For 6 crystals of three elements, the densities of states near the Fermi level come from calculations with r2SCAN in VASP 6.6.1. The table collects them. Relaxation of the structures was done earlier, with PBE. The mean atomic mass comes from the formula, not from the calculations.

| crystal | structure | DOS within 0.2 eV of the Fermi level (states/eV per atom) | mean atomic mass (u) |
|---|---|---|---|
| SiGe2Sn | P3m1 | 0.050 | 73 |
| FePbO2 | P4/mmm | 0.267 | 74 |
| TaNb2C3 | Immm | 0.323 | 67 |
| NbTlGe2 | P6_3mc | 0.462 | 111 |
| TiIrSi2 | Pmn2_1 | 0.481 | 74 |
| VNiSi | half-Heusler | 1.139 | 46 |

Across these crystals, the density of states near the Fermi level says little about the mean atomic mass.